We calculated the lattice parameter a, elastic constant C11 and bulk modulus of 14 crystals of space group P-4m2 that contain copper with PET-MAD-S 1.6, using UPET, and collected the results in the table below.

| crystal | a (Å) | C11 (GPa) | bulk modulus (GPa) |
|---|---|---|---|
| Cu2NF | 2.883 | 129.40 | 113.71 |
| TiTlCuN2 | 3.609 | 163.04 | 75.76 |
| Nb2CuAuSi4 | 3.615 | 244.20 | 145.95 |
| Ti2CuAuSi4 | 3.626 | 202.51 | 117.74 |
| NaCuSnN2 | 3.694 | 134.57 | 70.49 |
| Hf2CuAuSi4 | 3.709 | 222.69 | 128.68 |
| Zr2CuAuSi4 | 3.735 | 212.82 | 122.06 |
| NaHfCuN2 | 3.743 | 162.80 | 72.45 |
| CsZrCuN2 | 3.813 | 164.57 | 74.84 |
| Al3Ga3Cu2 | 3.869 | 146.50 | 88.63 |
| CuInS2 | 3.939 | 117.51 | 70.92 |
| InCuSe2 | 4.130 | 96.53 | 58.81 |
| MgCu2Se2 | 4.320 | 104.21 | 64.86 |
| La2CuPdSb4 | 4.433 | 104.27 | 63.78 |

- Looking at the bulk modulus, Nb2CuAuSi4 comes out on top with 145.95 GPa, and InCuSe2 comes last with 58.81 GPa.
- Crystals with a higher elastic constant C11 tend to have a higher bulk modulus as well, though not in every case.
- One exception is NaHfCuN2 compared with Cu2NF: NaHfCuN2 has the higher elastic constant C11 of the two (162.80 GPa against 129.40 GPa), yet its bulk modulus is lower (72.45 GPa against 113.71 GPa).
- We can follow one group of the periodic table in the series Ti2CuAuSi4 117.74 GPa, Zr2CuAuSi4 122.06 GPa, Hf2CuAuSi4 128.68 GPa. With each step down, the bulk modulus rises.
- On average, the bulk modulus is 128.61 GPa for the 4 crystals that contain silicon and 75.42 GPa for all others.